For 9 films with (100) faces, the mean nearest-neighbour distance and density of states near the Fermi level were calculated with PBE, using VASP 6.6.1, and the results are collected in the following table.

<table>
<tr><th>crystal</th><th>crystal structure</th><th>film</th><th>mean nearest-neighbour distance (Å)</th><th>DOS within 0.2 eV of the Fermi level (states/eV per atom)</th></tr>
<tr><td>CaMg(100)</td><td>Cmmm</td><td>5.9 Å</td><td>3.337</td><td>1.07</td></tr>
<tr><td>Ti5Cu3Ag2(100)</td><td>–</td><td>8 Å, Ag at the surface</td><td>2.650</td><td>1.10</td></tr>
<tr><td>WMoSi4(100)</td><td>Cmmm</td><td>6.8 Å</td><td>2.557</td><td>0.67</td></tr>
<tr><td>Ir3Te4S2(100)</td><td>–</td><td>10 Å, S at the surface</td><td>2.517</td><td>0.68</td></tr>
<tr><td>TiAlPdAs(100)</td><td>Pmn2_1</td><td>9.0 Å</td><td>2.505</td><td>0.77</td></tr>
<tr><td>Pt2SiGe(100)</td><td>Pmn2_1</td><td>3.7 Å</td><td>2.457</td><td>0.49</td></tr>
<tr><td>TiCo2MoSi2(100)</td><td>Pmn2_1</td><td>7.2 Å</td><td>2.330</td><td>0.98</td></tr>
<tr><td>Ni2RuSi6(100)</td><td>I4/mmm</td><td>5.8 Å</td><td>2.328</td><td>0.46</td></tr>
<tr><td>NiPtSi2(100)</td><td>Pmn2_1</td><td>5.2 Å</td><td>2.305</td><td>0.47</td></tr>
</table>

Ti5Cu3Ag2(100) stands at the upper end of the range, with a density of states near the Fermi level of 1.10 states/eV per atom, and Ni2RuSi6(100) at the lower end, with 0.46 states/eV per atom. A larger mean nearest-neighbour distance is, for the most part, accompanied by a higher density of states near the Fermi level.

WMoSi4(100) departs from this tendency. Its mean nearest-neighbour distance is larger than that of TiCo2MoSi2(100) (2.557 Å against 2.330 Å), yet its density of states near the Fermi level is lower (0.67 states/eV per atom against 0.98 states/eV per atom). The mean density of states near the Fermi level is 0.95 states/eV per atom among the 3 crystals that contain titanium and 0.64 states/eV per atom among those that do not. Although the mean nearest-neighbour distance of TiCo2MoSi2(100) (2.330 Å) is close to that of Ni2RuSi6(100) (2.328 Å), their density of states near the Fermi level differs markedly: 0.98 states/eV per atom against 0.46 states/eV per atom.